The table below lists the transverse speed of sound, mean nearest-neighbour distance, shear modulus and formation energy of 16 crystals that contain titanium, all calculated with PET-OMat-S in UPET.

| crystal | transverse speed of sound (km/s) | mean nearest-neighbour distance (Å) | shear modulus (GPa) | formation energy (eV/atom) |
|---|---|---|---|---|
| Ti4Pd3PtGe4 (P-43m) | 2.7 | 2.58 | 56 | -0.6817 |
| Ti3CoPd2Ge3 (Amm2) | 2.9 | 2.49 | 63 | -0.6442 |
| ZrHfTi4V2Si8 (Cmmm) | 3.0 | 2.59 | 47 | -0.4330 |
| TiCoNi2Si4 (Pm) | 3.0 | 2.35 | 48 | -0.3850 |
| HfTiSi (P-62m) | 3.0 | 2.66 | 74 | -0.7239 |
| TiZn2 (cubic Laves) | 3.1 | 2.67 | 64 | -0.2014 |
| HfTiNbWN4 (P2/m) | 3.2 | 2.19 | 113 | -1.1107 |
| TiNbAl3RhRu4 (Amm2) | 3.5 | 2.59 | 101 | -0.6855 |
| TiWCN (P2/m) | 3.7 | 2.13 | 145 | -0.6744 |
| TiTaWC3 (C2/m) | 3.9 | 2.19 | 178 | -0.5060 |
| Hf2Ti2VN5 (I4mm) | 3.9 | 2.12 | 140 | -1.6200 |
| HfTi2VN4 (P2/m) | 4.3 | 2.14 | 146 | -1.5747 |
| ZrTi2Nb2N5 (Cm) | 4.3 | 2.13 | 127 | -1.4397 |
| HfTi5N6 (P2/m) | 4.7 | 2.12 | 151 | -1.7768 |
| Ti3CrAlN5 (Cm) | 5.3 | 2.03 | 148 | -1.3749 |
| Ti2VCN2 (I4/mmm) | 5.6 | 2.09 | 173 | -1.3189 |

Among these crystals, the highest formation energy belongs to TiZn2 (-0.2014 eV/atom) and the lowest formation energy to HfTi5N6 (-1.7768 eV/atom). On the whole, a larger mean nearest-neighbour distance goes with a higher formation energy in this table. Compared with TiCoNi2Si4, HfTiSi has the larger mean nearest-neighbour distance (2.66 Å against 2.35 Å). Even so, its formation energy is lower: -0.7239 eV/atom against -0.3850 eV/atom.